**Calculated surface energy, electron affinity and minimum direct gap of films that contain scandium**

Listed below are the surface energy, electron affinity and minimum direct gap of 9 films that contain scandium, each computed at the PBEsol level with the unnamed plane-wave code.

| crystal | crystal structure | film | surface energy (J/m²) | electron affinity (eV) | minimum direct gap (eV) |
|---|---|---|---|---|---|
| Sc3InN4(11-20) | R-3m | 8.0 Å | 2.58 | 3.3 | 0.557 |
| Sc4AlN5(100) | I4/m | 10.4 Å | 1.83 | 3.2 | 0.733 |
| ScN(110) | zinc blende | 8.6 Å | 1.67 | 2.1 | 1.779 |
| MgSc2GeO6(010) | P2_1/c | 5.3 Å | 1.36 | 2.9 | 3.396 |
| ScHfTaO6(100) | P4_2nm | 9.6 Å | 1.23 | 4.1 | 3.653 |
| NaLi2Sc3N3Cl3(010) | Cm | 10.0 Å | 1.15 | 2.2 | 2.470 |
| ScInS2(11-20) | P6_3/mmc | 9.2 Å | 0.68 | 3.3 | 0.903 |
| ScTlS2(11-20) | P6_3/mmc | 7.5 Å | 0.61 | 3.1 | 1.659 |
| ScGe2SbTe5(010) | Cm | 5.9 Å | 0.17 | 3.7 | 0.983 |

The surface energy and the minimum direct gap did not show any consistent trend with respect to each other in this set. The largest minimum direct gap in the set belonged to ScHfTaO6(100), at 3.653 eV, while Sc3InN4(11-20) had the smallest minimum direct gap, at 0.557 eV.